Below are the volume per atom, elastic constant C12 and elastic constant C33 of 11 crystals of space group P-4m2. Each value comes from a SevenNet-l3i5 calculation carried out in SevenNet.

\begin{tabular}{lrrr}
\hline
crystal & volume per atom (Å³) & C12 (GPa) & C33 (GPa) \\
\hline
GeSn2C & 22.33 & 65.11 & 104 \\
SiGeSn2 & 28.02 & 35.51 & 80 \\
Fe3Ni3Pt2 & 12.30 & 169.09 & 243 \\
CdCuO2 & 12.27 & 162.79 & 52 \\
MnFeCo3Ni3 & 11.01 & 172.41 & 246 \\
Al3GaSb2P2 & 24.86 & 31.43 & 84 \\
Zn5CuO6 & 12.30 & 83.67 & 145 \\
Fe3Pd3Pt2 & 14.09 & 183.41 & 160 \\
NbCo3Cu3Os & 12.42 & 182.14 & 215 \\
Co3Ni3Ru2 & 11.44 & 202.94 & 318 \\
SiGe2Pb & 27.03 & 46.68 & 87 \\
\hline
\end{tabular}

The elastic constant C33 and the elastic constant C12 largely go together: a higher elastic constant C33 usually comes with a higher elastic constant C12. SiGe2Pb and CdCuO2 provide a counterexample. The elastic constant C33 of SiGe2Pb is higher (87 GPa against 52 GPa), but the elastic constant C12 of SiGe2Pb is lower (46.68 GPa against 162.79 GPa). The same departure appears when Fe3Ni3Pt2 is set against Fe3Pd3Pt2, since Fe3Ni3Pt2 has the higher elastic constant C33 of the two (243 GPa versus 160 GPa) while its elastic constant C12 is lower, at 169.09 GPa as opposed to 183.41 GPa. The 3 crystals that contain nickel have a mean elastic constant C33 of 269 GPa, against 116 GPa for the others.